**Calculated electron affinity, mean nearest-neighbour distance and band gap for sheets that contain germanium**

The table below lists the electron affinity, mean nearest-neighbour distance and band gap of 13 sheets that contain germanium, all calculated with PBEsol in Quantum ESPRESSO 7.5.

| crystal | electron affinity (eV) | mean nearest-neighbour distance (Å) | band gap (eV) |
|---|---|---|---|
| HfGeO3 | 2.9 | 2.012 | 2.864 |
| GeO | 3.5 | 2.070 | 2.131 |
| GeSnPb6I16 | 3.9 | 3.142 | 2.038 |
| TiGeO3 | 4.0 | 1.919 | 1.767 |
| GeSnBi4Se8 | 5.0 | 2.837 | 0.400 |
| GeSnBi4Te8 | 4.4 | 3.026 | 0.600 |
| Ge3Sb2O9 | 2.3 | 1.782 | 4.077 |
| Sc2Ge2S5 | 5.1 | 2.571 | 0.854 |
| GeSnBi4S8 | 5.3 | 2.720 | 0.535 |
| GeSiO3 | 1.6 | 1.818 | 4.344 |
| HgGeCl6 | 5.0 | 2.356 | 2.475 |
| GeSe2 | 5.9 | 2.552 | 0.000 |
| CdGeBr6 | 5.3 | 2.527 | 1.570 |

Of all the crystals in the table, GeSe2 has the largest electron affinity at 5.9 eV, while GeSiO3 has the smallest at 1.6 eV. Crystals with a larger electron affinity mostly have a smaller band gap, although the trend is not strict. One exception to this is CdGeBr6, which has a larger electron affinity than GeSnBi4Se8 (5.3 eV against 5.0 eV), yet its band gap of 1.570 eV is larger than the 0.400 eV of GeSnBi4Se8. If we separate out the 5 crystals that contain oxygen, their mean electron affinity is 2.9 eV, against 5.0 eV for the remainder of the table.